### Point defects in crystals that contain silicon: distance to the site's neighbours and change in volume per atom

The table lists the distance to the site's neighbours and change in volume per atom of 11 point defects in crystals that contain silicon, calculated with SevenNet-0 in SevenNet.

| crystal | crystal structure | defect | mean distance to neighbours (Å) | change in volume (%) |
|---|---|---|---|---|
| ScNi2Si2 | I4/mmm | 25% Co | 2.257 | −0.4 |
| YScSi2O7 | C2 | 4.76% N | 1.702 | 0.8 |
| ZnSiN2 | Pna2_1 | In-doped, cell of 32 atoms | 2.170 | 2.7 |
| Si | Ia-3 | 6.25% As | 2.456 | 1.9 |
| Si3Ge2 | R3m | 5.56% B | 2.137 | −2.3 |
| SiGe5Sn2 | P3m1 | 20% P | 2.562 | −2.0 |
| SiGeO4 | Cmmm | Ta-doped, cell of 24 atoms | 2.000 | 4.0 |
| Ni5Pt3Si4 | P3m1 | 8.33% Bi | 2.777 | 4.1 |
| Si5Ge7 | Cm | 6.67% In | 2.595 | 1.7 |
| TiSi | Pnma | 25% V | 2.560 | −4.0 |
| Si3Sn | P-4m2 | In-doped, cell of 32 atoms | 2.583 | 0.1 |

Of all crystals listed, Ni5Pt3Si4 with 8.33% Bi has the largest change in volume per atom (4.1 %), while TiSi with 25% V has the smallest change in volume per atom (−4.0 %). We find no clear link between the distance to the site's neighbours and the change in volume per atom in this set. With distance to the site's neighbours values of 2.562 Å and 2.595 Å, SiGe5Sn2 with 20% P and Si5Ge7 with 6.67% In are close in distance to the site's neighbours. Their change in volume per atom values, −2.0 % and 1.7 %, are clearly apart.